## Results for crystals that contain tin: heat capacity at 300 K, transverse speed of sound, volume per atom and minimum direct gap

Below are heat capacity at 300 K, transverse speed of sound, volume per atom and minimum direct gap for 9 crystals that contain tin. All numbers come from our own PBEsol calculations in VASP 6.6.1.

| crystal | structure | isobaric heat capacity at 300 K (J/(K·mol of atoms)) | transverse speed of sound (km/s) | volume per atom (Å³) | minimum direct gap (eV) |
|---|---|---|---|---|---|
| GeSnSeS | R3m | 24.5 | 2.35 | 22.81 | 0.16 |
| NaSnAs | P6_3mc | 24.5 | 1.99 | 26.98 | 0.50 |
| GeSn3O8 | Immm | 18.7 | 3.66 | 11.51 | 0.89 |
| CaGaSnH | P3m1 | 20.6 | 2.60 | 19.57 | 0.92 |
| ZrPdSn | half-Heusler | 24.0 | 2.72 | 20.93 | 1.03 |
| GeSnO4 | I4_1md | 18.4 | 3.81 | 10.84 | 1.04 |
| HfSnSe4 | I-4 | 24.1 | 1.16 | 30.22 | 1.12 |
| GeSnO4 | I4_1/a | 18.5 | 2.87 | 10.39 | 1.23 |
| ZrSnS4 | I-4 | 22.8 | 1.31 | 27.86 | 1.51 |

Averaged over the 3 crystals that contain oxygen, the heat capacity at 300 K is 18.5 J/(K·mol of atoms), against 23.4 J/(K·mol of atoms) for the rest. The volume per atom and the heat capacity at 300 K tend to rise together here: a larger volume per atom usually comes with a higher heat capacity at 300 K. ZrSnS4 and GeSnSeS do not fit the tendency. With the larger volume per atom (27.86 Å³ against 22.81 Å³), ZrSnS4 still has the lower heat capacity at 300 K (22.8 J/(K·mol of atoms) against 24.5 J/(K·mol of atoms)).